**Density of states near the Fermi level, mean nearest-neighbour distance and work function of films with (100) faces from calculation**

All values of density of states near the Fermi level, mean nearest-neighbour distance and work function in the table refer to 10 films with (100) faces and were computed with the unnamed plane-wave code at the PBEsol level.

```
crystal          crystal structure                     film  DOS within 0.2 eV of the Fermi level (states/eV per atom)  mean nearest-neighbour distance (Å)  work function (eV)
Co2Ru5B14(100)                   –  10 Å, Co at the surface                                                       0.31                                1.875               5.078
Ca2CuCl2O2(100)             I4/mmm                    5.7 Å                                                       0.34                                2.284               4.722
Fe2Ru5B14(100)                   –  10 Å, Fe at the surface                                                       0.39                                1.872               5.096
Gd2CuO4(100)                I4/mmm                    7.7 Å                                                       0.41                                2.064               4.750
ThOsSi3(100)                  I4mm                    8.4 Å                                                       0.53                                2.496               4.183
LaYMg4Zn4(100)                   –    9 Å, Y at the surface                                                       0.73                                2.702               3.549
Al4CoNiRu2(100)             I4/mmm                    8.3 Å                                                       0.77                                2.469               4.888
LaMg2Zn2(100)                    –   9 Å, La at the surface                                                       0.83                                2.717               3.379
Fe3Ni2Pt(100)                 Pmma                    7.3 Å                                                       0.99                                2.448               4.869
Ta6Nb(100)                       –  10 Å, Ta at the surface                                                       1.27                                2.749               4.183
```

The density of states near the Fermi level is highest for Ta6Nb(100) (1.27 states/eV per atom) and lowest for Co2Ru5B14(100) (0.31 states/eV per atom). Across the table, the density of states near the Fermi level generally follows the mean nearest-neighbour distance: where the mean nearest-neighbour distance is larger, the density of states near the Fermi level is usually higher too. This trend does not hold for every pair, however. Of LaYMg4Zn4(100) and Fe3Ni2Pt(100), LaYMg4Zn4(100) has the larger mean nearest-neighbour distance (2.702 Å against 2.448 Å), yet its density of states near the Fermi level (0.73 states/eV per atom) is lower than that of Fe3Ni2Pt(100) (0.99 states/eV per atom). A similar mean nearest-neighbour distance, 2.717 Å for LaMg2Zn2(100) and 2.749 Å for Ta6Nb(100), does not imply a similar density of states near the Fermi level: the values are 0.83 states/eV per atom and 1.27 states/eV per atom.